Below you will find 12 crystals of two elements, together with their band gaps. These numbers were calculated using VASP 6.6.1 and PBEsol0. A separate method, PBEsol, was used to relax the crystal structures before these calculations were run. Bear in mind that the mean atomic mass needs no calculation of this kind, since it comes straight from the formula.

| crystal | structure | mean atomic mass (u) | band gap (eV) |
|---|---|---|---|
| BaTe | rock salt | 132.47 | 2.9 |
| K3Bi | P6_3/mmc | 81.57 | 1.2 |
| NbP | I4_1md | 61.94 | 0.0 |
| RuP2 | Pnnm | 54.34 | 1.9 |
| SnO2 | Pbcn | 50.24 | 3.7 |
| Cu2O | Pn-3m | 47.70 | 2.8 |
| Y2O3 | P-3m1 | 45.16 | 6.5 |
| ZrO2 | Pca2_1 | 41.07 | 6.2 |
| GeO2 | P3_121 | 34.88 | 6.0 |
| TiO2 | P4_2/mnm | 26.62 | 4.0 |
| TiO2 | P3_121 | 26.62 | 5.8 |
| TiO2 | Pbca | 26.62 | 4.5 |

Of the crystals in the table, Y2O3 has the largest band gap, at 6.5 eV, and NbP has the smallest, at 0.0 eV. There is a tendency here: the higher the mean atomic mass, the smaller the band gap. It does not hold for every pair. Not every pair follows this. The band gap of Y2O3 (6.5 eV) is larger than that of TiO2 (P4_2/mnm) (4.0 eV), even though Y2O3 has a higher mean atomic mass, 45.16 u against 26.62 u. ZrO2 and TiO2 (Pbca) form another exception: ZrO2 has the higher mean atomic mass (41.07 u against 26.62 u), yet its band gap of 6.2 eV is larger than that of TiO2 (Pbca), which is 4.5 eV. Splitting the table in two is useful here: the 8 crystals that contain oxygen average 4.9 eV in band gap, and the others average 1.5 eV.